Crystals that contain phosphorus, calculated minimum direct gaps

The table below lists the minimum direct gaps of 8 crystals that contain phosphorus, calculated with PBEsol in FLEUR MaX-R8.1. Before these calculations, the structures had been relaxed with r2SCAN. The column with the mean atomic mass needs no calculation, since the formula fixes it.

```
crystal      structure  minimum direct gap (eV)  mean atomic mass (u)
CuPN2            I-42d                    2.046                 30.63
Li4PH           I4_1/a                    1.648                  9.96
Al2GaAsP2         P3m1                    1.542                 43.43
Ga3AsP2          I-4m2                    1.239                 57.67
CaCd2P2          P-3m1                    0.758                 65.37
HfPN3             Amm2                    0.750                 50.30
AlGaIn2AsP3       Amm2                    0.683                 61.77
ZnSnP2           P-4m2                    0.493                 61.51
```

Of all entries, CuPN2 has the largest minimum direct gap (2.046 eV), while ZnSnP2 has the smallest (0.493 eV). As a rule, the minimum direct gap tends to be smaller where the mean atomic mass is higher. Against the tendency, the minimum direct gap of CaCd2P2 is larger than that of ZnSnP2 (0.758 eV against 0.493 eV), even though CaCd2P2 has the higher mean atomic mass (65.37 u against 61.51 u).